# Results: formation energy, volume per atom and lattice parameter c for crystals of space group P-6

I ran PBEsol calculations in ABINIT for 7 crystals of space group P-6 and collected their formation energy, volume per atom and lattice parameter c in the table below.

\begin{tabular}{lrrr}
\hline
crystal & formation energy (eV/atom) & volume per atom (Å³) & c (Å) \\
\hline
LaYH6O6 & -2.016 & 9.1 & 3.631 \\
LuYH6O6 & -2.018 & 8.2 & 3.444 \\
YScH6O6 & -1.973 & 7.9 & 3.308 \\
YInH6O6 & -1.605 & 8.4 & 3.289 \\
TaNbMoP3 & -0.950 & 15.1 & 3.263 \\
TaWMoP3 & -0.762 & 14.6 & 3.210 \\
TaVMoP3 & -0.887 & 14.2 & 3.205 \\
\hline
\end{tabular}

Sorting by formation energy roughly reverses the order by lattice parameter c, since higher formation energies tend to come with smaller lattice parameters c. LaYH6O6 and LuYH6O6 go against this. LaYH6O6 has the higher formation energy of the two, -2.016 eV/atom compared with -2.018 eV/atom, but its lattice parameter c, 3.631 Å, is larger than the 3.444 Å of LuYH6O6.